Formation energy, density of states near the Fermi level and lattice parameter b of crystals of space group Immm that contain carbon

Below are the formation energy, density of states near the Fermi level and lattice parameter b of 8 crystals of space group Immm that contain carbon. All values were calculated with PBEsol using Quantum ESPRESSO 7.5.

| crystal | formation energy (eV/atom) | DOS within 0.2 eV of the Fermi level (states/eV per atom) | b (Å) |
|---|---|---|---|
| Ta3V2C5 | -0.578 | 0.4 | 4.3440 |
| Zr2Hf3C5 | -0.985 | 0.1 | 4.6303 |
| Hf4TiC5 | -0.967 | 0.1 | 4.5577 |
| ZrHf2C3 | -0.990 | 0.1 | 4.6296 |
| TiTa2C3 | -0.820 | 0.3 | 4.3975 |
| Ti4VCN4 | -1.635 | 0.5 | 4.1829 |
| TiNb2C3 | -0.770 | 0.3 | 4.4024 |
| HfTa2V2C5 | -0.648 | 0.4 | 4.3814 |

Where the lattice parameter b is larger, the density of states near the Fermi level is usually lower.